The maximum shift of a host atom and defect formation energy given here for 8 point defects in crystals that contain rhenium were obtained by calculation, with PET-MAD-S 1.6 as the method and UPET 0.3.1 as the code.

```
crystal,crystal structure,defect,max. shift of a host atom (Å),defect formation energy (eV)
ZrRe2,P6_3/mmc,"Re vacancy (site 1 of 2), cell of 35 atoms",0.105,1.9
Ti5Re24,I-43m,"Re-on-Ti antisite (next to 12 Re and 4 Ti), cell of 29 atoms",0.049,0.2
Re3MoTe4S4,R3m,"S vacancy (next to 1 Mo and 2 Re), cell of 23 atoms",0.104,3.4
Re,P6_3/mmc,"Re interstitial, cell of 37 atoms",1.087,7.9
ReMoTe2S2,Imm2,"S vacancy (next to 1 Mo and 2 Re), cell of 23 atoms",0.098,3.5
Ti4NbIr2Re,R-3m,"Re vacancy, cell of 31 atoms",0.055,1.7
TiReGe,P-62m,"Ge-on-Ti antisite, cell of 27 atoms",0.162,3.3
AlRe2B2,Cmmm,"Al vacancy, cell of 24 atoms",0.059,1.1
```

Among all entries, the Re interstitial in Re shows the largest maximum shift of a host atom and the Re-on-Ti antisite in Ti5Re24 the smallest maximum shift of a host atom, with values of 1.087 Å and 0.049 Å respectively. For most pairs of crystals in the table, the one whose maximum shift of a host atom is larger also has the higher defect formation energy. One exception is the Re vacancy in ZrRe2 compared with the S vacancy in ReMoTe2S2. Although the maximum shift of a host atom of the Re vacancy in ZrRe2 is larger, at 0.105 Å against 0.098 Å, its defect formation energy of 1.9 eV is lower than the 3.5 eV of the S vacancy in ReMoTe2S2. Each defect is neutral, and its energy is for atoms exchanged with the pure elements.